### Table of volume per atom and minimum direct gap for crystals of space group P6_3mc

For 11 crystals of space group P6_3mc, the volume per atom and minimum direct gap were calculated with PBE+D3 in CP2K. The results are listed in the table below. The mean atomic mass is not a calculated result. It follows directly from the chemical formula.

| crystal | mean atomic mass (u) | volume per atom (Å³) | minimum direct gap (eV) |
|---|---|---|---|
| H4NF | 6.2 | 10.0 | 9.4 |
| SiSnC2 | 42.7 | 13.3 | 3.0 |
| ZnS | 48.7 | 19.6 | 2.1 |
| SiPbC2 | 64.8 | 14.4 | 1.4 |
| ZnSe | 72.2 | 22.9 | 1.2 |
| CdS | 72.2 | 25.3 | 1.1 |
| SnO2 | 50.2 | 13.1 | 1.0 |
| SnSeS | 76.6 | 25.2 | 0.9 |
| GaInS2 | 62.2 | 24.2 | 0.8 |
| ZnO | 40.7 | 12.3 | 0.6 |
| GaInSe2 | 85.6 | 27.6 | 0.2 |

No crystal in the table exceeds the volume per atom of GaInSe2, which is 27.6 Å³, and none falls below that of H4NF, which is 10.0 Å³. In most of the table, where the mean atomic mass is higher, the volume per atom is larger as well. The tendency does not hold for SiPbC2 and ZnS. The mean atomic mass of SiPbC2, 64.8 u, is higher than that of ZnS, 48.7 u, but its volume per atom, 14.4 Å³, is smaller than the 19.6 Å³ of ZnS. In the series ZnO 12.3 Å³, ZnS 19.6 Å³, ZnSe 22.9 Å³, one element is replaced at each step by the next element down its group, and the volume per atom increases every time.